### Computed surface energy, net spin moment per atom, mean nearest-neighbour distance and density of states near the Fermi level for films with (001) faces

Below are 8 films with (001) faces. For each one the table gives the surface energy, net spin moment per atom, mean nearest-neighbour distance and density of states near the Fermi level, as calculated with r2SCAN in VASP.

```
crystal,crystal structure,film,surface energy (J/m²),net moment per atom (μB),mean nearest-neighbour distance (Å),DOS within 0.2 eV of the Fermi level (states/eV per atom)
ErP(001),rock salt,5.6 Å,0.76,1.5,2.759,2.05
MnAl12(001),Im-3,3.7 Å,1.15,0.3,2.649,0.47
Ni4Pd(001),C2/m,10.6 Å,2.56,0.7,2.437,1.14
Al3Fe2(001),I4/mmm,7.1 Å,1.29,0.0,2.405,0.51
Sr2VO4(001),I4/mmm,12.6 Å,0.72,0.1,2.115,0.32
Sr2CrO4(001),I4/mmm,18.8 Å,0.70,0.3,2.104,0.44
LiFeO2(001),I4_1/amd,6.1 Å,0.95,1.2,2.011,0.24
VO2(001),P4_2/mnm,5.6 Å,1.27,0.3,1.777,0.37
```

For these crystals, density of states near the Fermi level and net spin moment per atom do not follow each other in any clear way. Of all entries, ErP(001) has the largest net spin moment per atom at 1.5 μB, and Al3Fe2(001) has the smallest net spin moment per atom at 0.0 μB.